## Crystals of space group P6_3/m: calculated lattice parameter c, elastic constant C12 and minimum optical phonon frequency

The table below lists the lattice parameter c, elastic constant C12 and minimum optical phonon frequency of 8 crystals of space group P6_3/m, as calculated with PBEsol in the unnamed plane-wave code.

```
crystal,c (Å),C12 (GPa),min. optical phonon at Γ (cm⁻¹)
Si3N4,2.91,190,174
Ge3N4,3.08,156,105
Si3As3N,3.83,48,48
Sn3P4,4.07,37,-150
Si3Sb4,4.31,24,-96
Ge3Sb4,4.36,19,-59
Ti4Al3,4.49,69,151
BaMo3Te3,4.56,35,55
```

The highest elastic constant C12 in this set belongs to Si3N4 (190 GPa), and the lowest elastic constant C12 belongs to Ge3Sb4 (19 GPa). Comparing the columns shows that a higher minimum optical phonon frequency mostly accompanies a higher elastic constant C12, even if the pattern has exceptions. Not every pair fits the tendency. The elastic constant C12 of Sn3P4 (37 GPa) is higher than that of Ge3Sb4 (19 GPa), but the minimum optical phonon frequency of Sn3P4, -150 cm⁻¹, is lower than the -59 cm⁻¹ found for Ge3Sb4. Frequencies in the table that carry a negative sign are imaginary frequencies, and their presence shows that this form of the structure is not stable.